Calculated formation energy, band gap and lattice parameter a of crystals of space group Fm-3m

GPAW calculations with RPBE supplied the formation energy, band gap and lattice parameter a of the 10 crystals of space group Fm-3m tabulated below.

| crystal | formation energy (eV/atom) | band gap (eV) | a (Å) |
|---|---|---|---|
| AuW3 | 0.57 | 0.000 | 6.4583 |
| Au3W | 0.57 | 0.000 | 6.5773 |
| Ta3Fe | 0.04 | 0.000 | 6.4142 |
| Ba2SnPbO6 | −1.73 | 0.000 | 8.6008 |
| LaAl2BiO6 | −2.40 | 2.094 | 7.6775 |
| Ba2TiSnO6 | −2.42 | 2.496 | 8.2783 |
| Sr2TiSnO6 | −2.46 | 2.953 | 8.1184 |
| Ba2ZrSnO6 | −2.56 | 3.569 | 8.4636 |
| LaScAl2O6 | −2.80 | 1.736 | 7.5465 |
| LaLuAl2O6 | −2.91 | 3.312 | 7.5880 |

A higher formation energy goes, on the whole, with a smaller band gap. Ba2TiSnO6 runs against this tendency: its formation energy of −2.42 eV/atom is higher than that of LaScAl2O6 (−2.80 eV/atom), yet its band gap, 2.496 eV, is larger than the 1.736 eV of LaScAl2O6. A mean band gap of 2.309 eV holds for the 7 crystals that contain oxygen. For the remaining crystals it is 0.000 eV.